None of the numbers below were measured. The formation energy, mean nearest-neighbour distance, shear modulus and minimum optical phonon frequency of these 12 crystals that contain titanium were calculated with PET-OMAD-S in UPET 0.3.1.

| crystal | structure | formation energy (eV/atom) | mean nearest-neighbour distance (Å) | shear modulus (GPa) | min. optical phonon at Γ (cm⁻¹) |
|---|---|---|---|---|---|
| TiTa2VC4 | P2/m | -0.7236 | 2.148 | 166 | 108.16 |
| TiTa4NbC6 | Cm | -0.7528 | 2.187 | 157 | 100.21 |
| ZrHfTi2N4 | Cmmm | -1.9112 | 2.181 | 151 | 116.05 |
| Hf4Ti2CN5 | P-3m1 | -1.6669 | 2.199 | 144 | 53.29 |
| Ti3Nb3Si4 | Amm2 | -0.8195 | 2.501 | 102 | 126.67 |
| Ti2TaRu3 | Cmmm | -0.6150 | 2.661 | 91 | 91.23 |
| Hf2TiSi6 | C222 | -0.5937 | 2.593 | 84 | 89.44 |
| Ti2AlW | P4_2/mmc | -0.1706 | 2.501 | 63 | 109.51 |
| Ti4Al3In | Cmmm | -0.3505 | 2.784 | 62 | 143.52 |
| HfTiC | R3m | -0.6847 | 2.155 | 61 | 197.37 |
| Ti2CdPb | Pmmm | 0.0046 | 2.951 | 40 | 72.69 |
| TiSnSe4 | Imma | -0.6904 | 2.582 | 20 | -28.22 |

TiTa2VC4 has the highest shear modulus in the table, at 166 GPa, and TiSnSe4 the lowest, at 20 GPa. Crystals with a higher shear modulus tend to have a lower formation energy, though not in every case. Ti2AlW and TiSnSe4 go against this trend. Ti2AlW has the higher shear modulus (63 GPa against 20 GPa), yet its formation energy is higher, at -0.1706 eV/atom against -0.6904 eV/atom. The 3 crystals that contain tantalum have a mean shear modulus of 138 GPa, compared with 81 GPa for the rest. Some entries in this phonon table carry a minus sign. These are imaginary frequencies, written as negative values, and they tell us that the structure is not stable in this form.